**Crystals that contain fluorine: formation energy and minimum direct gap**

In this experiment 10 crystals that contain fluorine were calculated with r2SCAN+D3(BJ) in VASP 6.6.1, and their formation energy and minimum direct gap are set out below. Unlike the other quantities, the mean atomic mass requires no calculation beyond the formula.

```
crystal    structure  mean atomic mass (u)  formation energy (eV/atom)  minimum direct gap (eV)
SrBiS2F       P4/nmm                 75.94                       −2.07                    1.017
AuSbF4          Cmmm                 65.79                       −1.56                    0.892
InAuF4          Cmmm                 64.63                       −1.86                    0.212
ZrF4            Ccce                 33.44                       −4.00                    6.223
TiAs2O6F2      P-3m1                 30.15                       −2.06                    2.913
NbAlF8          Amm2                 27.19                       −3.42                    4.820
TiP2O6F2       P-3m1                 22.16                       −2.85                    2.818
PTeH2C8F3        P-1                 20.91                       −0.26                    1.285
PH2C8SF3         P-1                 14.54                       −0.34                    1.842
H7C14N2F         P-1                  9.26                       −0.04                    0.259
```

- On the whole, the formation energy is lower where the minimum direct gap is larger.
- An exception is PTeH2C8F3: its minimum direct gap is larger than that of InAuF4 (1.285 eV against 0.212 eV), yet its formation energy is higher (−0.26 eV/atom against −1.86 eV/atom).
- Dividing the table by whether the crystals contain carbon gives a mean formation energy of −0.21 eV/atom for the 3 that do and −2.55 eV/atom for those that do not.